The table below lists the electronic permittivity and band gap of 9 crystals of 5 elements, calculated with PBE in VASP. The mean atomic mass depends only on the formula, so it is not a result of the calculations.

| crystal | structure | mean atomic mass (u) | electronic relative permittivity | band gap (eV) |
|---|---|---|---|---|
| NaLi2C3N3O3 | Cm | 13.58 | 2.336 | 4.659 |
| Na2LiC3N3O3 | Cm | 14.91 | 2.209 | 4.527 |
| KSrCO3F | P-6m2 | 29.39 | 2.306 | 4.083 |
| BaZrSnPbO6 | F-43m | 65.05 | 5.571 | 3.059 |
| BaTiSnPbO6 | F-43m | 60.71 | 6.242 | 2.719 |
| SrCaHfTiO6 | F-43m | 45.00 | 5.183 | 2.498 |
| KCdCO3F | P-6m2 | 32.93 | 2.778 | 1.736 |
| ZrTiSnPbO6 | Pmm2 | 56.10 | 6.141 | 1.613 |
| ZrHfTiGeO8 | Pmmm | 43.18 | 5.598 | 1.486 |

There is a general trend for the band gap to fall as the electronic permittivity rises, although it does not hold for every crystal. BaZrSnPbO6 goes against the trend when set beside KCdCO3F. Its electronic permittivity is higher, 5.571 against 2.778, while its band gap is larger, 3.059 eV against 1.736 eV.

The band gap ranges from 1.486 eV for ZrHfTiGeO8 to 4.659 eV for NaLi2C3N3O3. If we split the table into crystals that contain titanium and those that do not, the 4 in the first group have a mean band gap of 2.079 eV and the rest a mean of 3.613 eV.